Below are the maximum shift of a host atom and outward shift of the neighbours of 9 point defects in crystals that contain rhodium. All values were calculated at the MACE-MPA-0 level with MACE.

```
crystal,crystal structure,defect,max. shift of a host atom (Å),mean outward shift of neighbours (Å)
CeRhAs,Pnma,"As-on-Rh antisite, cell of 24 atoms",0.260,0.1
Rh3Pb2Se2,R-3m,"Rh-on-Pb antisite (8-fold site), cell of 28 atoms",0.138,-0.1
ThRhSi3,I4mm,"Si vacancy (5-fold site), cell of 24 atoms",0.117,-0.1
Al3Rh2Ir,Cmmm,"Rh-on-Al antisite (next to 2 Ir and 6 Rh), cell of 24 atoms",0.087,0.1
Al4NiRhRu2,Pmm2,"Al vacancy (next to 6 Al, 2 Rh and 6 Ru), cell of 31 atoms",0.065,0.0
Rh,P6_3/mmc,"Rh vacancy (site 2 of 2), cell of 35 atoms",0.041,0.0
Cu6RhIr,P-6m2,"Rh-on-Cu antisite (site 1 of 2), cell of 24 atoms",0.038,0.0
CoRh,WC type,"Rh-on-Co antisite, cell of 36 atoms",0.035,0.0
Al2RhRu,P4/mmm,"Ru vacancy, cell of 31 atoms",0.017,0.0
```

Comparing the outward shift of the neighbours with the maximum shift of a host atom across the table, no consistent relation emerges. At the upper end of the maximum shift of a host atom values is the As-on-Rh antisite in CeRhAs with 0.260 Å. At the lower end is the Ru vacancy in Al2RhRu with 0.017 Å.